Here are 9 crystals that contain selenium with their minimum direct gaps. The values come from PBE+rVV10L calculations run in VASP. Structures: relaxed earlier with rVV10, then used as they were. No calculation is behind the mean atomic mass. It is read off the formula.

```
crystal,mean atomic mass (u),minimum direct gap (eV)
PbSeO3 (P2_1/m),66.83,2.76
Ge2SeS (Pmc2_1),64.07,1.24
GeSnSe2 (Pmc2_1),87.32,0.88
GaAsP2Se6 (R3),68.04,0.85
SnSe (Pnma),98.84,0.81
Mo2Te3Se (P3m1),108.95,0.74
WMo3Se6S2 (P3m1),84.14,0.69
WMoTe2Se2 (P-6m2),115.49,0.68
GeSb2Te2Se2 (R3m),104.18,0.50
```

Crystals with a higher mean atomic mass mostly have a smaller minimum direct gap, though not in every case. Compare SnSe and WMo3Se6S2: SnSe has a mean atomic mass of 98.84 u and WMo3Se6S2 one of 84.14 u, so SnSe has the higher mean atomic mass. Its minimum direct gap is larger, though: 0.81 eV for SnSe, 0.69 eV for WMo3Se6S2. Look at PbSeO3 and GaAsP2Se6: mean atomic mass of 66.83 u and 68.04 u, nearly equal, minimum direct gap of 2.76 eV and 0.85 eV, clearly not. The minimum direct gap runs from 0.50 eV for GeSb2Te2Se2 up to 2.76 eV for PbSeO3.